Calculations with WC in GPAW 26.7.0 provided the density of states near the Fermi level and work function for the 12 films that contain titanium in the following table. Geometries come from an earlier relaxation with PBE.

| crystal | crystal structure | film | DOS within 0.2 eV of the Fermi level (states/eV per atom) | work function (eV) |
|---|---|---|---|---|
| TiNbO4(100) | Cmmm | 10.0 Å | 0.5 | 5.055 |
| Ti2SiGe(100) | C2/m | 11.1 Å | 0.6 | 3.715 |
| ZrTiSi2(100) | – | 8 Å, Ti at the surface | 0.6 | 3.774 |
| TiSi2(001) | Fddd | 4.3 Å | 0.8 | 3.982 |
| TiNbSiGe(010) | Cm | 3.6 Å | 0.9 | 4.033 |
| TiAl(110) | – | 10 Å, Al at the surface | 0.9 | 4.072 |
| TiGe2(100) | Fddd | 6.3 Å | 0.9 | 4.093 |
| TiAl4(001) | Immm | 7.0 Å | 1.0 | 4.600 |
| TiSi(001) | Pnma | 7.5 Å | 1.1 | 4.097 |
| Ti4Ni3W2(111) | – | 10 Å, W at the surface | 1.3 | 4.790 |
| Ti4Ni3Mo2(111) | – | 10 Å, Mo at the surface | 1.5 | 4.577 |
| Ti2Ni(111) | – | 10 Å, Ti at the surface | 1.8 | 3.003 |

Of all entries, Ti2Ni(111) has the highest density of states near the Fermi level (1.8 states/eV per atom) and TiNbO4(100) the lowest (0.5 states/eV per atom). The work function and the density of states near the Fermi level show no clear relation in this table. Taking only the 3 crystals that contain nickel, the mean density of states near the Fermi level comes to 1.5 states/eV per atom. The remaining crystals give 0.8 states/eV per atom.